# Distance to the site's neighbours, substitution energy and change in volume per atom of zinc-doped crystals

The table below lists 11 zinc-doped crystals. For each crystal it gives the distance to the site's neighbours, substitution energy and change in volume per atom. All values were calculated with r2SCAN in the unnamed plane-wave code.

| crystal | crystal structure | defect | mean distance to neighbours (Å) | substitution energy (eV) | change in volume (%) |
|---|---|---|---|---|---|
| AlGaB4N6 | Cm | Zn-doped, cell of 72 atoms | 1.876 | 4.42 | 0.2 |
| Cu2O | Pn-3m | Zn-doped, cell of 48 atoms | 1.922 | 0.39 | 0.8 |
| GaAlN2 | Cm | Zn-doped, cell of 36 atoms | 1.999 | 2.77 | 0.3 |
| NbAlO4 | Pbcn | Zn-doped, cell of 48 atoms | 2.025 | 6.39 | 1.2 |
| GaAlAs2 | Cm | Zn-doped, cell of 36 atoms | 2.444 | 0.99 | −0.1 |
| Si | Ia-3 | Zn-doped, cell of 64 atoms | 2.476 | 1.02 | −0.2 |
| CuAgHgSiSe4 | I-4 | Zn-doped, cell of 32 atoms | 2.549 | −0.80 | −1.5 |
| Al2InSb3 | Cm | Zn-doped, cell of 24 atoms | 2.652 | 0.68 | −0.5 |
| FeIr4 | I4/m | Zn-doped, cell of 30 atoms | 2.716 | 0.10 | 0.2 |
| Mg2Ga3Ru | R-3m | Zn-doped, cell of 24 atoms | 2.803 | −0.04 | −0.4 |
| La3Co4Sn13 | Pm-3n | Zn-doped, cell of 40 atoms | 3.246 | 0.10 | −0.7 |

There is a tendency in the table. Crystals with a larger distance to the site's neighbours generally show a smaller change in volume per atom. It holds for most crystals, but not necessarily for all. Take Zn-doped NbAlO4 and Zn-doped AlGaB4N6 as a counterexample. Their distance to the site's neighbours values are 2.025 Å and 1.876 Å. Their change in volume per atom values are 1.2 % and 0.2 %. So Zn-doped NbAlO4 has the larger distance to the site's neighbours, but its change in volume per atom is larger. The defect energies are for atoms exchanged with the pure elements. All of the defects are neutral.